## Crystals of space group Cm: band gaps

We look at the band gaps of 10 crystals of space group Cm. The numbers are calculated, not measured. The method is HSE06, and the program is VASP. The crystal structures were relaxed beforehand with r2SCAN. The mean atomic mass is not a calculated result. It follows directly from the formula. A caution applies here. The calculations say nothing about whether each crystal can be made. Some are known only on paper.

```
crystal,mean atomic mass (u),band gap (eV)
Ga2In2Sb3P,95.7,0.47
BeCu2SiSeS3,42.4,2.40
GaIn5Sb3As3,102.8,0.00
Al2GaAs2P,50.8,2.10
MgCd2HgTe2S2,96.1,0.88
B3SbAsP,43.3,1.30
Zn3SeS2,56.5,2.90
Al3In2Sb2P3,64.7,1.75
Al2InBiP2,73.3,1.13
Y3Sc3AlN7,37.6,1.26
```

Look at the band gap and the mean atomic mass side by side. Where the band gap is larger, the mean atomic mass is mostly lower. Zn3SeS2 and Y3Sc3AlN7 do not fit the tendency. Zn3SeS2 has a larger band gap (2.90 eV, against 1.26 eV for Y3Sc3AlN7). Its mean atomic mass is higher all the same (56.5 u, against 37.6 u). The 4 crystals that contain indium have a mean band gap of 0.84 eV. The others have a mean of 1.81 eV.